Using r2SCAN+rVV10 in the unnamed code, we calculated the density of states near the Fermi level, volume per atom and density of 15 crystals of space group P-62m, and the results are listed below.

| crystal | DOS within 0.2 eV of the Fermi level (states/eV per atom) | volume per atom (Å³) | density (g/cm³) |
|---|---|---|---|
| Ni2Si | 0.316 | 10.634 | 7.57 |
| CoRu2 | 1.148 | 12.335 | 11.71 |
| TiNiSi | 0.577 | 12.860 | 5.80 |
| TiNiGe | 0.586 | 13.584 | 7.30 |
| PtRu2 | 1.157 | 13.954 | 15.76 |
| Pd2Si | 0.190 | 13.966 | 9.55 |
| TiIrSi | 0.570 | 14.335 | 10.35 |
| Pt2Si | 0.181 | 14.419 | 16.06 |
| TiRuGe | 0.558 | 14.809 | 8.28 |
| TiTaSi | 0.759 | 15.541 | 9.15 |
| ZrPdSi | 0.405 | 16.344 | 7.64 |
| HfTiSi | 0.461 | 16.989 | 8.29 |
| Ti5Ta | 1.341 | 17.337 | 6.71 |
| ThNiPb | 0.615 | 22.358 | 12.33 |
| ThIrPb | 0.226 | 23.265 | 15.02 |

- Of all entries, ThIrPb has the largest volume per atom at 23.265 Å³, and Ni2Si has the smallest volume per atom at 10.634 Å³.
- There is no obvious link between volume per atom and density among these crystals.
- Density in g/cm³ is 1.6605 times the mean atomic mass in u divided by the volume per atom in Å³.
- With one element replaced by its heavier group neighbour at each step, the volume per atom climbs throughout: Ni2Si 10.634 Å³, Pd2Si 13.966 Å³, Pt2Si 14.419 Å³.
- PtRu2 and Pd2Si have nearly the same volume per atom (13.954 Å³ and 13.966 Å³), but their density differs clearly: 15.76 g/cm³ against 9.55 g/cm³.